### Maximum atomic spin moment and mean nearest-neighbour distance for a set of films that contain cobalt: calculated values

Calculations with PBEsol in Quantum ESPRESSO were carried out for 12 films that contain cobalt. The table gives the resulting maximum atomic spin moment and mean nearest-neighbour distance.

```
crystal       crystal structure                     film  max. spin moment of an atom (μB)  mean nearest-neighbour distance (Å)
MnFeCo2(010)               Imm2                    4.0 Å                              3.31                               2.3358
CoF2(100)                rutile                    6.9 Å                              2.53                               1.9566
Mn2CoNi(110)             P4/mmm                    8.1 Å                              3.28                               2.3891
Co2Ru3(111)                   –  11 Å, Co at the surface                              1.78                               2.5417
CoPt(001)                     –   9 Å, Pt at the surface                              2.05                               2.5544
Co2Rh3(111)                   –  11 Å, Co at the surface                              2.02                               2.5400
Co2B(101)                I4/mcm                    6.4 Å                              1.28                               2.0351
CoPd(11-20)             WC type                    5.3 Å                              2.07                               2.3969
Co3Si(0001)            P6_3/mmc                    3.9 Å                              1.42                               2.3950
CoAg(11-20)             WC type                    9.3 Å                              1.85                               2.4498
CoRh(11-20)                R-3m                    5.2 Å                              2.08                               2.4487
CoCu(11-20)             WC type                    4.9 Å                              1.89                               2.3487
```

For the crystals listed, the mean nearest-neighbour distance gives no reliable indication of the maximum atomic spin moment. Of the crystals in the table, MnFeCo2(010) has the largest maximum atomic spin moment at 3.31 μB, and Co2B(101) the smallest at 1.28 μB. Mn2CoNi(110) and CoPd(11-20) have nearly the same mean nearest-neighbour distance (2.3891 Å and 2.3969 Å), yet their maximum atomic spin moments differ clearly, at 3.28 μB and 2.07 μB.